Work function and surface energy in films that contain yttrium

For 17 films that contain yttrium, the table gives the work function and surface energy as calculated with PBE in VASP.

\begin{tabular}{lrrrr}
\hline
crystal & crystal structure & film & work function (eV) & surface energy (J/m²) \\
\hline
NaYZnN2(100) & I4mm & 3.5 Å & 2.0 & 0.8 \\
Y2C(11-20) & R-3m & 3.6 Å & 2.6 & 1.1 \\
YN(110) & rock salt & 5.2 Å & 2.8 & 2.5 \\
YSc5N6(100) & C2/m & 4.9 Å & 3.1 & 2.9 \\
YTiSi(100) & P4/nmm & 4.0 Å & 3.1 & 1.5 \\
YVSi2(010) & Pmc2\_1 & 10.8 Å & 3.2 & 1.4 \\
YAu(110) & CsCl type & 7.6 Å & 3.3 & 1.0 \\
YTlGe(010) & Cmcm & 10.3 Å & 3.3 & 0.9 \\
Y3Ag2(100) & P4/mbm & 8.3 Å & 3.4 & 1.0 \\
LiYAlSi2(100) & Imm2 & 4.0 Å & 3.4 & 1.0 \\
Y2Ni2BiSb(11-20) & R3m & 6.8 Å & 3.7 & 1.2 \\
Ba2YCu3O6(101) & P4/mmm & 11.1 Å & 3.7 & 0.8 \\
YInN2(100) & P4/nmm & 5.2 Å & 3.8 & 1.9 \\
YAlSi(110) & Cmcm & 11.2 Å & 4.0 & 1.4 \\
YPd2Sb2(100) & P4/nmm & 8.9 Å & 4.1 & 0.6 \\
YZn4Au(11-20) & P6/mmm & 4.4 Å & 4.1 & 0.9 \\
YAl2N3(10-10) & P-3m1 & 5.4 Å & 4.3 & 2.6 \\
\hline
\end{tabular}

We see no clear link between the surface energy and the work function here. Splitting the table, we find a mean surface energy of 2.1 J/m² among the 5 crystals that contain nitrogen and 1.1 J/m² among the remaining ones. We find the highest surface energy for YSc5N6(100), at 2.9 J/m², and the lowest surface energy for YPd2Sb2(100), at 0.6 J/m².